Work function and density of states near the Fermi level of films that contain yttrium

The work function and density of states near the Fermi level of 6 films that contain yttrium were calculated with PW91, using SIESTA, and are given in the table. Structures were relaxed beforehand with PBEsol.

```
crystal       crystal structure                     film  work function (eV)  DOS within 0.2 eV of the Fermi level (states/eV per atom)
Y4AlNi3(001)                  –  11 Å, Al at the surface                 3.1                                                       0.99
Y4Ni3Si(001)                  –  11 Å, Si at the surface                 2.9                                                       0.84
YCu(110)              CsCl type                    7.3 Å                 2.7                                                       0.84
Y4CrNi3(001)                  –  11 Å, Cr at the surface                 2.6                                                       0.89
YNi(001)                      –  11 Å, Ni at the surface                 2.5                                                       0.63
YZrPt2(010)                Amm2                    3.5 Å                 2.2                                                       0.70
```

On the whole, work function follows density of states near the Fermi level: the higher the density of states near the Fermi level, the larger the work function, with exceptions. Y4CrNi3(001) and Y4Ni3Si(001) go against this: Y4CrNi3(001) has the higher density of states near the Fermi level (0.89 states/eV per atom against 0.84 states/eV per atom) but the smaller work function (2.6 eV against 2.9 eV). Y4AlNi3(001) has the largest work function at 3.1 eV. YZrPt2(010) has the smallest work function at 2.2 eV.